### Computed volume per atom and density in a set of crystals of space group P6_222

Calculations with PET-MAD-S 1.6 in UPET 0.3.1 gave the volume per atom and density of 9 crystals of space group P6_222, which are collected in the table. The column for mean atomic mass is obtained from the formula of each crystal and not from the calculations.

\begin{tabular}{lrrr}
\hline
crystal & volume per atom (Å³) & density (g/cm³) & mean atomic mass (u) \\
\hline
CO2 & 8.03 & 3.034 & 14.7 \\
BeF2 & 12.12 & 2.147 & 15.7 \\
SiO2 & 13.67 & 2.433 & 20.0 \\
GeO2 & 16.40 & 3.532 & 34.9 \\
NbGa2 & 16.50 & 7.794 & 77.5 \\
WSn2 & 19.21 & 12.138 & 140.4 \\
TiO2 & 19.75 & 2.238 & 26.6 \\
WPb2 & 22.17 & 14.935 & 199.4 \\
SnO2 & 22.51 & 3.706 & 50.2 \\
\hline
\end{tabular}

The data show that a higher mean atomic mass is usually found alongside a larger volume per atom. Compared with NbGa2, TiO2 has a larger volume per atom, 19.75 Å³ against 16.50 Å³. Its mean atomic mass, however, is lower: 26.6 u against 77.5 u.